The substitution energy and change in volume per atom of 12 point defects in crystals that contain selenium were calculated with rVV10, using the unnamed plane-wave code, and are collected in the table.

| crystal | crystal structure | defect | substitution energy (eV) | change in volume (%) |
|---|---|---|---|---|
| SnSe2 | CdI2 type | Rh-doped, cell of 27 atoms | -0.389 | -3.340 |
| PtSe2 | CdI2 type | Li-doped, cell of 27 atoms | -0.036 | -1.597 |
| VSe2 | CdI2 type | P-doped, cell of 27 atoms | 0.861 | -1.045 |
| TaSe2 | R3m | S-doped, cell of 24 atoms | -0.705 | -0.892 |
| WMoTeSe3 | Cm | As-doped, cell of 24 atoms | 1.304 | -0.594 |
| TiMoSe2S2 | P3m1 | Cl-doped, cell of 24 atoms | 0.441 | -0.355 |
| HgSe | P3_221 | Sn-doped, cell of 24 atoms | -0.293 | -0.259 |
| SiSe2 | Ibam | V-doped, cell of 36 atoms | -0.247 | -0.221 |
| PdSe2 | Pa-3 | Br-doped, cell of 24 atoms | -0.043 | 0.383 |
| TiSe2 | CdI2 type | Mg-doped, cell of 27 atoms | 1.676 | 0.574 |
| InSe | P-6m2 | Sr-doped, cell of 32 atoms | -0.629 | 2.316 |
| MoSe2 | P6_3/mmc | Y-doped, cell of 24 atoms | 0.280 | 4.195 |

No consistent trend connects the substitution energy with the change in volume per atom in the table. At 4.195 %, the change in volume per atom of Y-doped MoSe2 is the largest in the table. That of Rh-doped SnSe2, -3.340 %, is the smallest. Defect energies here are for neutral defects, with atoms exchanged with the pure elements.